## Computed values of maximum atomic spin moments for crystals of three elements

The following table contains calculated maximum atomic spin moments for 11 crystals of three elements. The calculations used PBE as implemented in SIESTA 5.4.2. These calculations used structures relaxed in advance with PBEsol. The mean atomic mass given in the table derives from the formula alone.

| crystal | mean atomic mass (u) | max. spin moment of an atom (μB) |
|---|---|---|
| Co5NiIr2 (C2/m) | 92.22 | 1.788 |
| Fe2NiPt (Pmmm) | 91.37 | 2.726 |
| CrCdSe2 (R3m) | 80.59 | 3.966 |
| Fe3Ni8Pt (Pmmm) | 69.35 | 2.986 |
| K3MoBr6 (Fm-3m) | 69.27 | 2.550 |
| FeMoSi2 (P2_1) | 51.99 | 0.661 |
| TaVO4 (P-42_1m) | 49.31 | 1.720 |
| TaMnB4 (R3m) | 46.52 | 1.472 |
| MgCoF4 (Cmmm) | 26.54 | 2.695 |
| Al2CuO4 (spinel) | 25.93 | 0.626 |
| LiCuO2 (R-3m) | 25.62 | 0.000 |

The maximum atomic spin moment is largest for CrCdSe2, at 3.966 μB, and smallest for LiCuO2, at 0.000 μB. The mean atomic mass and the maximum atomic spin moment tend to increase together across the table.

Co5NiIr2 departs from this tendency: its mean atomic mass is higher than that of Fe3Ni8Pt (92.22 u against 69.35 u), yet its maximum atomic spin moment is smaller (1.788 μB against 2.986 μB). In addition, FeMoSi2 has a higher mean atomic mass than MgCoF4 (51.99 u and 26.54 u, respectively) but a smaller maximum atomic spin moment (0.661 μB and 2.695 μB, respectively), which constitutes a further exception. The mean maximum atomic spin moment is 0.782 μB for the 3 crystals that contain oxygen and 2.356 μB for the rest.